## Crystals of space group P1 that contain oxygen: band gaps

Using r2SCAN in the unnamed plane-wave code, the band gaps were calculated for 10 crystals of space group P1 that contain oxygen, and the results are tabulated below. The geometries used were relaxed with PBE in advance. The mean atomic mass column follows directly from each formula and was not calculated.

| crystal | mean atomic mass (u) | band gap (eV) |
|---|---|---|
| Zr3HfO8 | 48.35 | 4.2 |
| Sc2Al3CuO8 | 25.89 | 2.2 |
| Sn4S7O | 59.60 | 0.0 |
| ScAlGa6O12 | 34.11 | 3.1 |
| ZrHf3O8 | 62.89 | 4.4 |
| LuTaO4 | 69.99 | 3.6 |
| Sn4S3O5 | 54.25 | 0.4 |
| Al3Ga2CuO8 | 29.42 | 0.6 |
| Ti2TaVO8 | 37.97 | 0.3 |
| Na3LiFe4O8 | 26.71 | 2.6 |

In this table the band gap and the mean atomic mass show no clear relation. The largest band gap belongs to ZrHf3O8 and the smallest band gap to Sn4S7O.